## Computed distance to the site's neighbours and change in volume per atom of point defects in crystals that contain titanium

Calculated distance to the site's neighbours and change in volume per atom of 18 point defects in crystals that contain titanium are collected in the table. All values were obtained with PBE in VASP.

\begin{tabular}{lrrrr}
\hline
crystal & crystal structure & defect & mean distance to neighbours (Å) & change in volume (\%) \\
\hline
Ti3Pt3Si2Ge & P-6 & Hf-doped, cell of 27 atoms & 3.02 & 1.0 \\
Ti & hcp & 4.17\% Mg & 2.94 & 0.6 \\
BaTiO3 & R3m & Cs-doped, −1.6\% biaxial strain in the (0001) plane, cell of 35 atoms & 2.93 & 0.6 \\
SrTi2PbO6 & P4mm & Bi-doped, cell of 40 atoms & 2.84 & 3.6 \\
TiNbSi2 & Immm & Mo-doped, cell of 32 atoms & 2.78 & -0.7 \\
TiRu & CsCl type & 6.25\% W & 2.66 & 0.2 \\
ZrTiPb2O6 & P4mm & 8.33\% Cl & 2.56 & 12.0 \\
Ba2Ti6O13 & C2/m & 7.69\% Cl & 2.51 & 6.9 \\
TiO2 & P4\_2/mnm & Cl-doped, cell of 24 atoms & 2.40 & 5.4 \\
Hf2Ti3C2N3 & I4/mmm & 10\% P & 2.40 & 2.3 \\
TiN & rock salt & Cl-doped, cell of 32 atoms & 2.40 & 4.2 \\
Ti8C5 & R-3m & Hf-doped, cell of 26 atoms & 2.22 & 1.3 \\
HfTi2CN2 & P3m1 & 12.5\% Nb, +1\% biaxial strain in the (0001) plane & 2.21 & 0.4 \\
Ti4CN3 & R-3m & 16.7\% O & 2.20 & 0.6 \\
Ti3NbAl2C2 & P3m1 & B-doped, cell of 32 atoms & 2.16 & 0.9 \\
HfTiH4 & R-3m & 14.3\% Zr & 2.04 & 0.4 \\
SrLiTiH6 & F-43m & Cd-doped, cell of 36 atoms & 1.98 & 2.2 \\
TiWO5 & Pmn2\_1 & 5\% N & 1.87 & -0.2 \\
\hline
\end{tabular}

In this table, the distance to the site's neighbours and the change in volume per atom vary largely independently of each other. The 6 crystals that contain oxygen have a mean change in volume per atom of 4.7 %, compared with 1.1 % for the others. The largest change in volume per atom in the set belongs to ZrTiPb2O6 with 8.33% Cl, at 12.0 %, while Mo-doped TiNbSi2 has the smallest change in volume per atom, at -0.7 %.